## Calculated density and lattice parameter b: crystals of space group P-1 that contain silicon

Calculated density and lattice parameter b are given here for 12 crystals of space group P-1 that contain silicon. The method is r2SCAN, and the program is the unnamed code. Mean atomic masses come from the chemical formula alone.

<table>
<tr><th>crystal</th><th>mean atomic mass (u)</th><th>density (g/cm³)</th><th>b (Å)</th></tr>
<tr><td>MgSi</td><td>26.2</td><td>2.32</td><td>6.28</td></tr>
<tr><td>Si4GeC</td><td>32.8</td><td>3.25</td><td>6.25</td></tr>
<tr><td>Al2SiO5</td><td>20.3</td><td>3.67</td><td>7.13</td></tr>
<tr><td>Si4GeSn</td><td>50.6</td><td>3.71</td><td>6.93</td></tr>
<tr><td>Zr2SiSnO8</td><td>38.1</td><td>5.62</td><td>5.52</td></tr>
<tr><td>Zr3HfSi8</td><td>56.4</td><td>5.64</td><td>7.36</td></tr>
<tr><td>ZrSiGeSnO8</td><td>36.6</td><td>5.86</td><td>5.38</td></tr>
<tr><td>SiGe2SnO8</td><td>35.0</td><td>6.08</td><td>5.29</td></tr>
<tr><td>ZrHfTi2Si4</td><td>59.7</td><td>6.16</td><td>6.76</td></tr>
<tr><td>ZrHfSi4</td><td>63.7</td><td>6.42</td><td>5.18</td></tr>
<tr><td>TaNbW2Si8</td><td>72.2</td><td>8.58</td><td>6.48</td></tr>
<tr><td>PdPt3Si4</td><td>100.5</td><td>11.13</td><td>6.65</td></tr>
</table>

In this table the density and the lattice parameter b show no clear relation. Crystals that contain tin number 4. Their lattice parameter b averages 5.78 Å. The rest average 6.51 Å. The crystals SiGe2SnO8 and ZrHfTi2Si4 have nearly the same density, 6.08 g/cm³ and 6.16 g/cm³. Their lattice parameter b differs clearly, with 5.29 Å for SiGe2SnO8 and 6.76 Å for ZrHfTi2Si4. The lattice parameter b is largest for Zr3HfSi8 (7.36 Å). It is smallest for ZrHfSi4 (5.18 Å).